## C-axis Drude plasma energy and basal-plane product of resistivity and mean free path for a set of crystals that contain oxygen

I calculated the c-axis Drude plasma energy and basal-plane product of resistivity and mean free path of 6 crystals that contain oxygen with r2SCAN in VASP, and the results are in the table below. I added the mean atomic mass for comparison. It comes from the formula, not from the calculations.

| crystal | structure | mean atomic mass (u) | c-axis Drude plasma energy (eV) | basal-plane product of resistivity and mean free path (×10⁻¹⁶ Ω m²) |
|---|---|---|---|---|
| CaGaO | P4/nmm | 41.9 | 1.0 | 10.66 |
| VWCO | R3m | 65.7 | 1.6 | 6.53 |
| CsO2 | I4/mmm | 55.0 | 2.4 | 23.87 |
| AlWCO | P3m1 | 59.7 | 2.6 | 12.47 |
| Zr2Hf2O | P4/mmm | 111.1 | 4.8 | 11.32 |
| LaO2 | I4/mmm | 57.0 | 8.5 | 151.56 |

On the whole, the c-axis Drude plasma energy tends to be higher where the basal-plane product of resistivity and mean free path is larger. This does not hold for CsO2 and Zr2Hf2O. Although CsO2 has a larger basal-plane product of resistivity and mean free path, 23.87 ×10⁻¹⁶ Ω m² against 11.32 ×10⁻¹⁶ Ω m², its c-axis Drude plasma energy of 2.4 eV is lower than the 4.8 eV of Zr2Hf2O. The basal-plane product of resistivity and mean free path ranges from 6.53 ×10⁻¹⁶ Ω m² for VWCO to 151.56 ×10⁻¹⁶ Ω m² for LaO2.